Calculations with EAM in LAMMPS 22 Jul 2025 were carried out for 17 crystals that contain copper, and the resulting shear modulus, minimum optical phonon frequency, elastic constant C12 and Poisson's ratio are collected in the table.

\begin{tabular}{lrrrrr}
\hline
crystal & structure & shear modulus (GPa) & min. optical phonon at Γ (cm⁻¹) & C12 (GPa) & Poisson's ratio \\
\hline
Al2Cu2Ag & R3m & 34.8 & 53.0 & 90.57 & 0.361 \\
Fe5Cu3 & I4/mmm & 32.5 & 77.9 & 40.87 & 0.376 \\
AlCu2Pt & I-4m2 & 36.4 & 128.6 & 111.05 & 0.370 \\
Al3CuAg & R3m & 33.5 & 64.3 & 82.43 & 0.351 \\
TaCu2 & P6/mmm & 52.6 & -27.8 & 91.18 & 0.331 \\
NiCu2Ag & R3m & 28.2 & 53.6 & 92.80 & 0.388 \\
AlCo2Cu & P3m1 & 36.5 & 78.4 & 74.63 & 0.320 \\
TiCuW & P4/nmm & 72.0 & 99.8 & 111.80 & 0.288 \\
Co2Cu2Ag & R3m & 39.5 & 48.8 & 103.01 & 0.364 \\
FeCu & P4/mmm & 34.0 & 169.4 & 44.53 & 0.373 \\
AlCu2Ag & R3m & 31.4 & 60.8 & 91.58 & 0.375 \\
AlCu2Mo & F-43m & 20.7 & 173.1 & 101.35 & 0.406 \\
AlCuPt6 & P4/mmm & 67.8 & 75.0 & 223.12 & 0.377 \\
CuAg & P4/mmm & 46.1 & 138.0 & 71.16 & 0.349 \\
CoCu5 & P4/mmm & 51.9 & 84.7 & 61.41 & 0.328 \\
AlCu3Pt & R3m & 30.4 & 46.4 & 90.95 & 0.368 \\
Al7Co2Ni2Cu4 & P3m1 & 22.9 & 43.0 & 106.92 & 0.393 \\
\hline
\end{tabular}

Shear modulus and Poisson's ratio run roughly against each other: the crystals with a higher shear modulus mostly have a lower Poisson's ratio. Exceptions exist, such as AlCuPt6 compared with Al3CuAg. The shear modulus of AlCuPt6 (67.8 GPa) is higher than that of Al3CuAg (33.5 GPa), but its Poisson's ratio (0.377) is higher than 0.351. The lowest Poisson's ratio is obtained for TiCuW (0.288) and the highest Poisson's ratio for AlCu2Mo (0.406). Negative values in the phonon table are used to denote imaginary frequencies, and an imaginary frequency indicates that the structure is not stable in this form.